The table lists the distance to the site's neighbours and density of states near the Fermi level of 10 point defects in crystals that contain silicon, all calculated with HSE12 in the unnamed plane-wave code.

| crystal | crystal structure | defect | mean distance to neighbours (Å) | DOS within 0.4 eV of the Fermi level (states/eV per atom) |
|---|---|---|---|---|
| BaSi2 | P6/mmm | K-doped, cell of 36 atoms | 3.51 | 0.41 |
| NiSi | P2_13 | Bi-doped, cell of 32 atoms | 2.81 | 0.20 |
| Zr5Si3 | P6_3/mcm | Ta-doped, cell of 32 atoms | 2.76 | 0.34 |
| Sc2AlSi2 | P4/mbm | Tl-doped, cell of 30 atoms | 2.74 | 0.26 |
| Si2Ge9C | P3m1 | Bi-doped, cell of 36 atoms | 2.68 | 0.09 |
| TiTa2Si2 | P4/mbm | Al-doped, cell of 30 atoms | 2.62 | 0.19 |
| RuSi | CsCl type | In-doped, cell of 32 atoms | 2.61 | 0.09 |
| TiCoSi | P-62m | Fe-doped, cell of 27 atoms | 2.59 | 0.29 |
| Mo5Si3 | I4/mcm | 10% V | 2.48 | 0.37 |
| AlCo2Si2 | P-3m1 | Ge-doped, cell of 45 atoms | 2.31 | 0.20 |

Among these crystals, Ge-doped AlCo2Si2 has the smallest distance to the site's neighbours, 2.31 Å, and K-doped BaSi2 the largest, 3.51 Å. Knowing the distance to the site's neighbours of one of these crystals tells us little about its density of states near the Fermi level. The comparison of In-doped RuSi with Fe-doped TiCoSi shows that a similar distance to the site's neighbours (2.61 Å and 2.59 Å) does not imply a similar density of states near the Fermi level (0.09 states/eV per atom and 0.29 states/eV per atom).